### A table of transverse speed of sound, shear modulus and entropy at 298 K for crystals that contain rhodium

The table lists the transverse speed of sound, shear modulus and entropy at 298 K of 9 crystals that contain rhodium, which I calculated with PBEsol in VASP 6.6.1.

```
crystal              transverse speed of sound (km/s)  shear modulus (GPa)  entropy at 298 K (J/(K·mol of atoms))
LuRh2 (cubic Laves)                               2.5                80.19                                   38.5
GaRh (P2_13)                                      2.7                74.91                                   32.1
RhSe2 (Pa-3)                                      2.7                59.33                                   33.6
ScRh3 (Cu3Au type)                                3.0                93.57                                   32.8
RhS2 (Pa-3)                                       3.1                58.67                                   27.1
Rh2O3 (R-3c)                                      3.6               106.11                                   14.8
Be2AlRh3 (P-3m1)                                  3.7               116.11                                   22.8
Al3RhRu2 (P-3m1)                                  3.9               122.12                                   24.9
Al3Co2Rh (P-3m1)                                  4.0               114.50                                   22.9
```

Al3Co2Rh has the highest transverse speed of sound in the table (4.0 km/s), and LuRh2 has the lowest transverse speed of sound (2.5 km/s). Most crystals with a higher entropy at 298 K have a lower transverse speed of sound. An exception to this tendency: Al3RhRu2 has an entropy at 298 K of 24.9 J/(K·mol of atoms), above the 14.8 J/(K·mol of atoms) of Rh2O3, but its transverse speed of sound (3.9 km/s) is higher than that of Rh2O3 (3.6 km/s).